In VASP, we ran PBE calculations on 8 fluorine-doped crystals. The table holds the resulting maximum atomic spin moment and gap between filled and empty levels.

| crystal | crystal structure | defect | max. spin moment of an atom (μB) | gap between filled and empty levels (eV) |
|---|---|---|---|---|
| Mn3Cd2O8 | P6_3mc | F-doped, cell of 26 atoms | 3.554 | 0.614 |
| TaNbAl2O8 | Cm | F-doped, cell of 36 atoms | 0.696 | 0.549 |
| BaBe3O4 | P-62c | F-doped, cell of 64 atoms | 0.060 | 0.474 |
| LiCoO2 | R-3m | F-doped, cell of 28 atoms | 0.305 | 0.294 |
| Li2PdO2 | Immm | F-doped, cell of 45 atoms | 0.300 | 0.195 |
| NiSbO3 | R3 | F-doped, cell of 40 atoms | 1.441 | 0.054 |
| Mg2TiGeO6 | R3 | F-doped, cell of 40 atoms | 0.445 | 0.035 |
| LiCuPO4 | P-1 | F-doped, cell of 28 atoms | 0.564 | 0.000 |

The maximum atomic spin moment ranges from 0.060 μB for F-doped BaBe3O4 to 3.554 μB for F-doped Mn3Cd2O8. The maximum atomic spin moment does not follow the gap between filled and empty levels in any clear way here.